# Calculated density of states near the Fermi level and work function for films with (100) faces

For 18 films with (100) faces we have calculated the density of states near the Fermi level and work function with optB88-vdW, using CP2K 2026.2, and the results are collected in the following table. The geometries entering these calculations come from a prior relaxation with PBEsol.

| crystal | crystal structure | film | DOS within 0.2 eV of the Fermi level (states/eV per atom) | work function (eV) |
|---|---|---|---|---|
| PtSi(100) | Pnma | 11.2 Å | 0.27 | 5.173 |
| CuSe2(100) | Pnnm | 12.4 Å | 0.48 | 5.170 |
| TaNbAsP(100) | Imm2 | 6.7 Å | 0.49 | 4.997 |
| Pt2Ge3(100) | Pnma | 8.2 Å | 0.57 | 4.976 |
| RhGe(100) | Pnma | 11.3 Å | 0.59 | 4.748 |
| WMoSi4(100) | C2/m | 7.8 Å | 0.47 | 4.600 |
| Hf2Ge3Sn(100) | – | 8 Å, Sn at the surface | 0.62 | 4.593 |
| In2Te(100) | C2/m | 12.9 Å | 0.35 | 4.535 |
| TiSi2(100) | Cmcm | 3.5 Å | 1.15 | 4.502 |
| La2CuO4(100) | I4/mmm | 9.9 Å | 0.16 | 4.483 |
| TiGe2(100) | Fddd | 6.3 Å | 0.86 | 4.229 |
| TiTa2C3(100) | C2/m | 19.8 Å | 0.33 | 4.007 |
| TiMoN(100) | I-4m2 | 6.3 Å | 0.86 | 3.933 |
| Ti2CN(100) | Pmmn | 9.0 Å | 0.43 | 3.901 |
| ZrHfTi2N2(100) | Cmmm | 10.4 Å | 0.66 | 3.672 |
| Ti5NbN6(100) | C2/m | 13.5 Å | 0.40 | 3.570 |
| HfTi5N6(100) | C2/m | 13.6 Å | 0.42 | 3.436 |
| La3Sc(100) | Imm2 | 5.4 Å | 1.75 | 2.992 |

Of the crystals in the table, La3Sc(100) has the highest density of states near the Fermi level, 1.75 states/eV per atom, and La2CuO4(100) the lowest, 0.16 states/eV per atom. In this table, the work function and the density of states near the Fermi level show no clear relation to each other. A similar work function does not guarantee a similar density of states near the Fermi level. For TiSi2(100) and La2CuO4(100) the work function is 4.502 eV and 4.483 eV, but the density of states near the Fermi level is 1.15 states/eV per atom and 0.16 states/eV per atom.